**Calculated formation energy, volume per atom and minimum direct gap for crystals of space group Fm-3m**

We look at 10 crystals of space group Fm-3m. Their formation energy, volume per atom and minimum direct gap were calculated with PBEsol+D3. The code was SIESTA 5.4.2.

| crystal | formation energy (eV/atom) | volume per atom (Å³) | minimum direct gap (eV) |
|---|---|---|---|
| Ag2SiF6 | -2.308 | 12.00 | 2.63 |
| KLaSn2O6 | -2.230 | 13.46 | 0.98 |
| K2SiF6 | -3.368 | 13.83 | 7.68 |
| Rb2NaAlF6 | -3.371 | 13.97 | 7.11 |
| Rb2AlAuF6 | -2.715 | 15.48 | 1.47 |
| NaAsF6 | -2.278 | 16.76 | 4.59 |
| Rb2SnF6 | -2.844 | 17.88 | 5.23 |
| Cs2SiF6 | -3.399 | 18.03 | 7.53 |
| Rb2SnCl6 | -1.788 | 28.36 | 2.05 |
| Rb2SnBr6 | -1.638 | 33.07 | 0.82 |

The largest minimum direct gap in the table belongs to K2SiF6. The smallest belongs to Rb2SnBr6. Crystals with a higher formation energy mostly have a smaller minimum direct gap. NaAsF6 and Rb2AlAuF6 are one exception. The formation energy of NaAsF6 is higher (-2.278 eV/atom against -2.715 eV/atom). But its minimum direct gap is larger (4.59 eV against 1.47 eV). Going down a group gives this series: Rb2SnF6 5.23 eV, Rb2SnCl6 2.05 eV, Rb2SnBr6 0.82 eV. Each step decreases the minimum direct gap.